The volume per atom and Fermi velocity of 15 crystals that contain indium appear in the table that follows. They come from calculations with WC, carried out in SIESTA 5.4.2.

```
crystal      structure  volume per atom (Å³)  mean Fermi velocity (×10⁵ m/s)
Ca3In            Fm-3m                 31.00                           4.155
ZrInCu2        Heusler                 16.04                           6.919
InNiAuSn          P3m1                 19.25                           7.388
InBAsP             R3m                 18.12                           7.431
InSe         rock salt                 25.26                           8.359
InCu3            P-3m1                 14.29                           8.905
InAgSn2          P-3m1                 25.84                           8.985
InAgBi            Imm2                 24.37                           9.205
In3Sn             C2/m                 26.36                          10.395
Li2InAg          F-43m                 17.21                          10.482
InCuAg2           P3m1                 17.21                          11.127
Mg2InPd          F-43m                 18.32                          11.398
In2Au     antifluorite                 23.76                          11.621
InCd2Pd          F-43m                 18.63                          12.426
InAg2Au        Heusler                 17.95                          13.685
```

The Fermi velocity does not follow the volume per atom in any obvious way here. Compare InBAsP and Mg2InPd. Their volumes per atom are nearly equal (18.12 Å³ and 18.32 Å³), whereas the Fermi velocity is 7.431 ×10⁵ m/s for the one and 11.398 ×10⁵ m/s for the other.